### Surface energy and mean nearest-neighbour distance: films that contain zinc

We calculated the surface energy and mean nearest-neighbour distance of 11 films that contain zinc with PET-MAD-S 1.6+D3(BJ), using UPET. The table collects the results.

```
crystal             crystal structure   film  surface energy (J/m²)  mean nearest-neighbour distance (Å)
ZnCd2Te3(100)                   I-4m2  6.9 Å                  0.443                               2.6991
ZnCd4Te4Se(100)                 I-4m2  6.7 Å                  0.446                               2.6843
ZnCdTe2(100)                   Pmn2_1  6.8 Å                  0.400                               2.6427
Zn2BeHg2Te5(11-20)                R3m  6.6 Å                  0.369                               2.5949
KZnP(11-20)                  P6_3/mmc  6.1 Å                  0.789                               2.5472
Zn4CdSe5(11-20)                   R3m  8.1 Å                  0.529                               2.4172
ZnSnAsP(010)                       Cc  4.1 Å                  0.755                               2.3896
Zn2TeS(11-20)                     R3m  6.2 Å                  0.495                               2.3574
CdZnS2(11-20)                    P3m1  5.9 Å                  0.574                               2.3281
ZnGaPS(11-20)                     R3m  7.6 Å                  0.873                               2.2953
ZnAlPS(11-20)                     R3m  9.6 Å                  0.939                               2.2847
```

The surface energy ranges from 0.369 J/m² for Zn2BeHg2Te5(11-20) up to 0.939 J/m² for ZnAlPS(11-20). Crystals with a higher surface energy mostly have a smaller mean nearest-neighbour distance. Compare KZnP(11-20) and Zn2TeS(11-20). The surface energy of KZnP(11-20) is higher, 0.789 J/m² against 0.495 J/m², but its mean nearest-neighbour distance is larger: 2.5472 Å against 2.3574 Å. The same thing happens with ZnCd2Te3(100) and Zn2BeHg2Te5(11-20). The surface energy of ZnCd2Te3(100) is higher (0.443 J/m² against 0.369 J/m²), but its mean nearest-neighbour distance, 2.6991 Å, is larger than that of Zn2BeHg2Te5(11-20), which is 2.5949 Å. Averaged over the 4 crystals that contain phosphorus, the surface energy is 0.839 J/m². Over the remaining ones it is 0.465 J/m².